## Crystals of four elements: elastic constant C12 and mean nearest-neighbour distance

The elastic constant C12 and mean nearest-neighbour distance listed here for 10 crystals of four elements are calculated values. We obtained them with MACE-MPA-0 in MACE.

```
crystal     structure  C12 (GPa)  mean nearest-neighbour distance (Å)
Sc2AlRuO6         R-3      157.1                               1.9569
TiNb3C2N2       P-6m2      209.4                               2.1985
KLi2CuO2         I4mm       37.1                               2.0224
Ti2Cr2AlN3     P6_3mc      111.7                               2.1000
TaAlCuPt        F-43m      210.2                               2.6898
HfTi2V2N5         R3m      146.5                               2.1120
KNb2BiO6        Fm-3m       98.4                               2.2091
SmGa2FeNi       I-4m2       42.0                               2.5695
MgGeSn2O6          R3      133.6                               2.1069
Cd4Te2SeS        P3m1       30.8                               2.7219
```

Sorting by mean nearest-neighbour distance does not put the crystals in any recognisable order of elastic constant C12. TaAlCuPt has the highest elastic constant C12 in the table, at 210.2 GPa. The lowest elastic constant C12 belongs to Cd4Te2SeS, at 30.8 GPa. The 3 crystals that contain aluminium have a mean elastic constant C12 of 159.7 GPa. The others have a mean of 99.7 GPa.